Table of maximum atomic spin moments for crystals that contain niobium

The following 16 crystals that contain niobium were calculated with LAK in VASP 6.6.1, and the table gives their maximum atomic spin moments. Geometry relaxation had been carried out with PBEsol and was not repeated here. Mean atomic masses in the table are derived from the formulae, not from the calculations.

| crystal | structure | max. spin moment of an atom (μB) | mean atomic mass (u) |
|---|---|---|---|
| NbMnPb | P-62m | 3.80 | 118 |
| Ta3NbCo8 | P3m1 | 1.78 | 92 |
| Hf4NbCrN6 | P-3m1 | 2.28 | 79 |
| NbMnGe | P-62m | 3.34 | 73 |
| Nb2CrWN4 | Pmm2 | 2.41 | 60 |
| Ba2NbFeO6 | P4/mmm | 4.09 | 52 |
| Zr4NbCrN6 | P-3m1 | 2.39 | 49 |
| HfNbMo2O8 | P2 | 2.08 | 49 |
| HfTiNb2O8 | Cmm2 | 0.69 | 45 |
| NbRuO4 | P2_1/c | 0.85 | 43 |
| Ti2Nb3CrN6 | P3m1 | 2.59 | 43 |
| NbV2WO8 | Cmm2 | 1.68 | 42 |
| TaNbV2O8 | Imm2 | 1.78 | 42 |
| Ti4NbCrN6 | P-3m1 | 2.54 | 35 |
| TiNbV2O8 | Cmm2 | 1.47 | 31 |
| NbCrSi4N6 | P-3m1 | 4.20 | 28 |

At the upper end of the maximum atomic spin moment range is NbCrSi4N6 with 4.20 μB. At the lower end is HfTiNb2O8 with 0.69 μB. Sorting the crystals by maximum atomic spin moment gives no systematic ordering of the mean atomic mass.

Along Ti4NbCrN6 2.54 μB, Zr4NbCrN6 2.39 μB, Hf4NbCrN6 2.28 μB, the maximum atomic spin moment drops from one member to the next. Splitting the table by whether the crystals contain oxygen gives mean maximum atomic spin moments of 1.81 μB for those 7 crystals and 2.81 μB for the others.